Overview of band gap and effective hole mass in single layers

Calculated with r2SCAN in GPAW, the band gap and effective hole mass of 9 single layers are collected in the table below.

```
crystal     band gap (eV)  hole mass (mₑ)
BaBi2Te4            1.385           0.588
Al2TeS              1.513           0.220
Ge3TeSeS4           0.414           0.401
ZnSiCl6             4.381           1.925
Ga3P2N              1.538           0.675
ZrHf3Se5S3          0.995           0.213
Ga8Te2Se5S          2.244           2.067
WMo3Se6S2           1.562           0.556
ScSbS3              1.663           0.497
```

Effective hole mass and band gap tend to rise together here: a larger band gap mostly comes with a larger effective hole mass. Not every pair follows this. For ScSbS3, the band gap is larger than for BaBi2Te4 (1.663 eV against 1.385 eV), but the effective hole mass is smaller (0.497 mₑ against 0.588 mₑ). Effective hole mass ranges from 0.213 mₑ for ZrHf3Se5S3 to 2.067 mₑ for Ga8Te2Se5S.